Calculated net spin moments per atom of crystals of four elements

For 10 crystals of four elements, the net spin moments per atom given below were calculated with rVV10 using VASP 6.6.1. Before these calculations, the structures were relaxed with PBE+D3(BJ). Mean atomic mass is fixed by the formula and needs no calculation.

```
crystal    structure  net moment per atom (μB)  mean atomic mass (u)
LaVTe2Se2      P-6m2                      0.33                   100
ScVTe2Se2      P-6m2                      0.19                    85
V2Pt3Se9S       P3m1                      0.17                    95
VWSeS3          P3m1                      0.14                    68
VMoTe2S2        P3m1                      0.13                    78
VWTe2S2         P3m1                      0.12                    92
VWMo2Se8       P-6m2                      0.07                    88
VW2MoS8        P-6m2                      0.07                    64
TiReSe2S2       P3m1                      0.05                    76
NbReMo2S8      P-6m2                      0.00                    61
```

In most cases the mean atomic mass is higher where the net spin moment per atom is larger. The tendency does not hold for VWSeS3 and VWMo2Se8: the net spin moment per atom of VWSeS3 is larger (0.14 μB against 0.07 μB), while its mean atomic mass is lower (68 u against 88 u). Averaged over the 4 crystals that contain tellurium, the net spin moment per atom is 0.19 μB, compared with 0.08 μB for the rest. LaVTe2Se2 has the largest net spin moment per atom in the table, at 0.33 μB, and NbReMo2S8 the smallest, at 0.00 μB.

Whether each of these crystals can be made is not shown by such calculations. Some of them exist only on paper.